For 10 crystals of the Cu3Au type that contain zinc, the minimum optical phonon frequency, maximum zone-centre phonon frequency without LO shift, lattice parameter a and formation energy were calculated with PET-OMat-S using UPET, and the values are given below.

| crystal | min. optical phonon at Γ (cm⁻¹) | max. phonon at Γ, no LO shift (cm⁻¹) | a (Å) | formation energy (eV/atom) |
|---|---|---|---|---|
| MnZn3 | 156.6 | 253.5 | 3.7263 | -0.056 |
| Zn3Mo | 156.0 | 233.3 | 3.8670 | -0.033 |
| TiZn3 | 140.8 | 250.6 | 3.9194 | -0.208 |
| VZn3 | 137.8 | 249.6 | 3.8277 | -0.048 |
| Sc3Zn | 122.8 | 245.8 | 4.4100 | -0.101 |
| ZnAl3 | 121.0 | 291.5 | 4.0220 | 0.028 |
| Mg3Zn | 116.5 | 278.1 | 4.3256 | -0.025 |
| ZrZn3 | 96.8 | 209.8 | 4.0710 | -0.265 |
| ZnPt3 | 91.1 | 183.1 | 3.9276 | -0.330 |
| ZnAu3 | 56.9 | 135.3 | 4.0960 | -0.147 |

A tendency is seen for the formation energy to rise with the maximum zone-centre phonon frequency without LO shift: a higher maximum zone-centre phonon frequency without LO shift mostly goes with a higher formation energy. An exception is found in TiZn3 and Zn3Mo: the maximum zone-centre phonon frequency without LO shift of TiZn3 is higher (250.6 cm⁻¹ against 233.3 cm⁻¹), yet its formation energy is lower (-0.208 eV/atom against -0.033 eV/atom).

ZrZn3 and ZnAu3 also depart from the tendency. Although a higher maximum zone-centre phonon frequency without LO shift is obtained for ZrZn3 (209.8 cm⁻¹, compared with 135.3 cm⁻¹ for ZnAu3), its formation energy of -0.265 eV/atom is lower than the -0.147 eV/atom found for ZnAu3. For MnZn3 and TiZn3, the maximum zone-centre phonon frequencies without LO shift of 253.5 cm⁻¹ and 250.6 cm⁻¹ are close, whereas the formation energies, -0.056 eV/atom and -0.208 eV/atom, are not.